**Computed mean nearest-neighbour distance and formation energy for a set of crystals of space group P4/mmm**

The table lists the mean nearest-neighbour distance and formation energy of 11 crystals of space group P4/mmm, calculated with PBEsol in VASP.

```
crystal        mean nearest-neighbour distance (Å)  formation energy (eV/atom)
Ba2Ca2ZnPd3O8                                 2.11                     -1.7348
WMoSe6                                        2.44                      0.2135
SrAl2SnO6                                     1.99                     -2.4013
NiCu5                                         2.49                      0.0074
Ba2Ca2CdPd3O8                                 2.15                     -1.6772
SrCoAsO2                                      2.24                     -0.7355
Re3MoO12                                      1.88                     -1.7414
ScPb2BiO6                                     2.20                     -1.6249
Al7Pb                                         2.87                      0.1409
Cs2LiAlI6                                     2.99                     -1.2477
InAg6Pb                                       2.93                      0.0154
```

A tendency is seen for the formation energy to be higher where the mean nearest-neighbour distance is larger. Against this tendency, the formation energy of Cs2LiAlI6 (-1.2477 eV/atom) is lower than that of WMoSe6 (0.2135 eV/atom), even though the mean nearest-neighbour distance of Cs2LiAlI6 (2.99 Å) is larger than that of WMoSe6 (2.44 Å). The formation energy ranges from -2.4013 eV/atom for SrAl2SnO6 to 0.2135 eV/atom for WMoSe6.